This table collects our PBEsol results for the band gap, Young's modulus and elastic constant C11 of 17 crystals of four elements. We run all calculations in VASP 6.6.1.

| crystal | structure | band gap (eV) | Young's modulus (GPa) | C11 (GPa) |
|---|---|---|---|---|
| RbKPtI6 | F-43m | 0.2 | 15 | 18.06 |
| CdHgTeSe | P3m1 | 0.0 | 37 | 63.75 |
| Au2HgSiTe4 | I-42m | 0.0 | 43 | 69.25 |
| Cd2Hg2SeS3 | P3m1 | 0.0 | 43 | 80.57 |
| AlCdAsSe | R3m | 1.0 | 69 | 99.05 |
| LiAgPtSn | F-43m | 0.0 | 56 | 117.15 |
| MgGeSnS3 | P3m1 | 0.2 | 99 | 118.18 |
| Ca3Ag3SbP2 | P-6 | 0.0 | 102 | 121.04 |
| ZnSiAsP | P3m1 | 0.0 | 93 | 129.90 |
| Al4InAs3P2 | R3m | 0.7 | 98 | 131.63 |
| Be4CdSe3S2 | I-4m2 | 2.0 | 105 | 142.78 |
| KBa2BrO6 | Fm-3m | 1.6 | 102 | 183.10 |
| ZnIn4CdO8 | F-43m | 1.1 | 136 | 193.76 |
| InB2AsP2 | I-4m2 | 0.0 | 178 | 209.08 |
| YAl2GaN4 | P-42m | 1.8 | 158 | 215.82 |
| Zn2Al3InO8 | R-3m | 2.7 | 234 | 308.90 |
| BaCaNb2O6 | Fm-3m | 0.0 | 222 | 370.07 |

As a tendency, the table pairs a higher elastic constant C11 with a higher Young's modulus. The tendency does not hold for ZnSiAsP and MgGeSnS3. Although ZnSiAsP has the higher elastic constant C11 of the two, 129.90 GPa against 118.18 GPa, its Young's modulus of 93 GPa is lower than the 99 GPa of MgGeSnS3. The tendency fails for Al4InAs3P2 and Ca3Ag3SbP2 too. Here Al4InAs3P2 reaches the higher elastic constant C11 (131.63 GPa against 121.04 GPa), and yet the Young's modulus of Al4InAs3P2 is lower than that of Ca3Ag3SbP2, at 98 GPa compared with 102 GPa. The elastic constant C11 ranges from 18.06 GPa for RbKPtI6 to 370.07 GPa for BaCaNb2O6. The 4 crystals that contain oxygen have a mean elastic constant C11 of 263.96 GPa, the others one of 116.64 GPa.